**Densities of states near the Fermi level of crystals of space group I4mm**

Below are 12 crystals of space group I4mm. The densities of states near the Fermi level shown for them are r2SCAN+rVV10 results from VASP 6.6.1. The geometries were fixed in advance. They had been relaxed with r2SCAN. Keep in mind that the mean atomic mass is not computed. It is fixed by the formula.

```
crystal	mean atomic mass (u)	DOS within 0.2 eV of the Fermi level (states/eV per atom)
VWO5	45.0	0.314
LaRhGe3	91.9	0.297
IrWO5	65.2	0.340
HgPb2Te2Se	158.2	0.401
TiTaNbC3	59.6	0.317
Al3CuRu	49.1	0.232
Ca4SnAs	59.0	0.900
CuGe4Te2Se3	84.6	0.387
LaIrGe3	109.8	0.287
HfTiVN3	53.2	0.487
SrPd2BiP	108.1	0.422
BaPtSi3	83.3	0.328
```

In the table, Ca4SnAs has the highest density of states near the Fermi level. That value is 0.900 states/eV per atom. At the other end sits Al3CuRu, with 0.232 states/eV per atom. The mean atomic mass and the density of states near the Fermi level do not track each other here. Knowing one tells you little about the other. The mean atomic mass of TiTaNbC3 is 59.6 u. That of Ca4SnAs is 59.0 u, nearly the same. But their density of states near the Fermi level values, 0.317 states/eV per atom and 0.900 states/eV per atom, are clearly apart.